The table lists density, Young's modulus, Debye temperature and mean nearest-neighbour distance for 15 crystals of three elements. All values were calculated at the r2SCAN level with the unnamed code.

```json
[
  {"crystal": "GaAlP2", "structure": "P-4m2", "density (g/cm³)": 3.2, "Young's modulus (GPa)": 135.6, "elastic Debye temperature (K)": 496.3, "mean nearest-neighbour distance (Å)": 2.367},
  {"crystal": "Si7GeC8", "structure": "P3m1", "density (g/cm³)": 3.6, "Young's modulus (GPa)": 455.6, "elastic Debye temperature (K)": 1103.0, "mean nearest-neighbour distance (Å)": 1.891},
  {"crystal": "Rb2SeBr6", "structure": "Fm-3m", "density (g/cm³)": 4.0, "Young's modulus (GPa)": 19.2, "elastic Debye temperature (K)": 141.2, "mean nearest-neighbour distance (Å)": 2.848},
  {"crystal": "Ti3SiC2", "structure": "P6_3/mmc", "density (g/cm³)": 4.5, "Young's modulus (GPa)": 357.6, "elastic Debye temperature (K)": 827.4, "mean nearest-neighbour distance (Å)": 2.206},
  {"crystal": "LaNbO4", "structure": "C2/c", "density (g/cm³)": 5.9, "Young's modulus (GPa)": 103.0, "elastic Debye temperature (K)": 356.2, "mean nearest-neighbour distance (Å)": 1.973},
  {"crystal": "SrCeO3", "structure": "P3m1", "density (g/cm³)": 6.0, "Young's modulus (GPa)": 90.6, "elastic Debye temperature (K)": 318.4, "mean nearest-neighbour distance (Å)": 2.293},
  {"crystal": "YGaO3", "structure": "R3c", "density (g/cm³)": 6.1, "Young's modulus (GPa)": 197.4, "elastic Debye temperature (K)": 525.4, "mean nearest-neighbour distance (Å)": 2.002},
  {"crystal": "Zr6TeSe5", "structure": "P-62m", "density (g/cm³)": 7.2, "Young's modulus (GPa)": 171.3, "elastic Debye temperature (K)": 371.7, "mean nearest-neighbour distance (Å)": 2.750},
  {"crystal": "ZrHf3Si8", "structure": "Cm", "density (g/cm³)": 7.2, "Young's modulus (GPa)": 238.3, "elastic Debye temperature (K)": 480.4, "mean nearest-neighbour distance (Å)": 2.555},
  {"crystal": "Ni2BC", "structure": "Amm2", "density (g/cm³)": 7.3, "Young's modulus (GPa)": 149.7, "elastic Debye temperature (K)": 456.3, "mean nearest-neighbour distance (Å)": 1.802},
  {"crystal": "ScAuO2", "structure": "R-3m", "density (g/cm³)": 8.2, "Young's modulus (GPa)": 121.1, "elastic Debye temperature (K)": 324.4, "mean nearest-neighbour distance (Å)": 2.063},
  {"crystal": "HfTiC2", "structure": "P4/nmm", "density (g/cm³)": 9.1, "Young's modulus (GPa)": 452.4, "elastic Debye temperature (K)": 665.2, "mean nearest-neighbour distance (Å)": 2.173},
  {"crystal": "Ac2ZnHg", "structure": "Heusler", "density (g/cm³)": 9.5, "Young's modulus (GPa)": 58.7, "elastic Debye temperature (K)": 162.7, "mean nearest-neighbour distance (Å)": 3.443},
  {"crystal": "Ir3Sn2S2", "structure": "R-3m", "density (g/cm³)": 11.5, "Young's modulus (GPa)": 170.9, "elastic Debye temperature (K)": 304.1, "mean nearest-neighbour distance (Å)": 2.456},
  {"crystal": "Co3Ni2Pt", "structure": "I4_1/amd", "density (g/cm³)": 11.7, "Young's modulus (GPa)": 279.0, "elastic Debye temperature (K)": 446.1, "mean nearest-neighbour distance (Å)": 2.478}
]
```

Among the crystals listed, Debye temperature is highest for Si7GeC8 and lowest for Rb2SeBr6, with 1103.0 K and 141.2 K respectively. The data show a general tendency for Debye temperature to increase as Young's modulus increases. Zr6TeSe5 and GaAlP2 do not follow this tendency. The Young's modulus of Zr6TeSe5 is higher (171.3 GPa vs. 135.6 GPa), yet its Debye temperature is lower than that of GaAlP2 (371.7 K vs. 496.3 K). For the 3 entries that contain silicon, the mean Debye temperature is 803.6 K. It is 380.7 K for all other entries.